Listed below are 12 crystals that contain oxygen with their shear modulus, bulk modulus and longitudinal speed of sound. All values were computed with MACE-MPA-0+D3(BJ) using MACE 0.3.16.

\begin{tabular}{lrrrr}
\hline
crystal & structure & shear modulus (GPa) & bulk modulus (GPa) & longitudinal speed of sound (km/s) \\
\hline
ZrHfTiGeO8 & I-4 & 83.40 & 225.08 & 6.991 \\
TaNb3N4O4 & Cm & 54.21 & 194.96 & 6.795 \\
BaCaTi2O6 & Fm-3m & 112.12 & 186.17 & 8.185 \\
Sc3Zn2GaO8 & R-3m & 71.64 & 172.67 & 7.555 \\
AlGa3O6 & Cm & 76.81 & 167.55 & 7.157 \\
LuYO3 & R3c & 70.85 & 150.35 & 5.742 \\
Li2TaNbO6 & Pmm2 & 57.65 & 118.28 & 6.238 \\
AlIn3O6 & Cm & 46.65 & 115.41 & 5.461 \\
CaZn3O4 & Pmm2 & 26.09 & 110.87 & 5.570 \\
CaAl2Ga2O7 & P-1 & 39.66 & 104.68 & 6.581 \\
SiSn2PbO8 & C2 & 28.26 & 101.05 & 4.807 \\
Zn2GePb2O8 & C2/m & 30.75 & 64.11 & 3.845 \\
\hline
\end{tabular}

The longitudinal speed of sound and the shear modulus broadly increase together across the table. The trend does not hold for TaNb3N4O4 against LuYO3. Although TaNb3N4O4 has a higher longitudinal speed of sound, 6.795 km/s compared with 5.742 km/s, its shear modulus of 54.21 GPa is lower than the 70.85 GPa of LuYO3.

Dividing the table by whether the crystals contain gallium gives 3 crystals with a mean longitudinal speed of sound of 7.098 km/s and a remainder with a mean of 5.959 km/s. No crystal in the table exceeds the longitudinal speed of sound of BaCaTi2O6, which is 8.185 km/s. None falls below that of Zn2GePb2O8, which is 3.845 km/s.